**Computed volumes per atom of crystals of space group P4/mmm that contain tin**

This table holds calculated values, not measured ones: the volumes per atom of 7 crystals of space group P4/mmm that contain tin, obtained with PBEsol in VASP. I did not calculate the mean atomic mass. It comes directly from the chemical formula.

| crystal | volume per atom (Å³) | mean atomic mass (u) |
|---|---|---|
| WSnO5 | 10.0 | 54.65 |
| GeSnH6 | 8.1 | 24.67 |
| Sr2TiSnO6 | 12.6 | 43.78 |
| KSnBr5 | 28.9 | 79.62 |
| MoSnO5 | 9.2 | 42.09 |
| TlSn | 27.5 | 161.54 |
| SnSiO4 | 9.4 | 35.13 |

Of all the crystals here, KSnBr5 has the largest volume per atom (28.9 Å³), while GeSnH6 has the smallest (8.1 Å³). As a tendency, the volume per atom and the mean atomic mass rise together in this table. Sr2TiSnO6 and WSnO5 go against this: with 12.6 Å³ against 10.0 Å³, Sr2TiSnO6 has the larger volume per atom, while its mean atomic mass (43.78 u) is lower than that of WSnO5 (54.65 u). The mean volume per atom is 10.3 Å³ for the 4 crystals that contain oxygen and 21.5 Å³ for all other crystals here.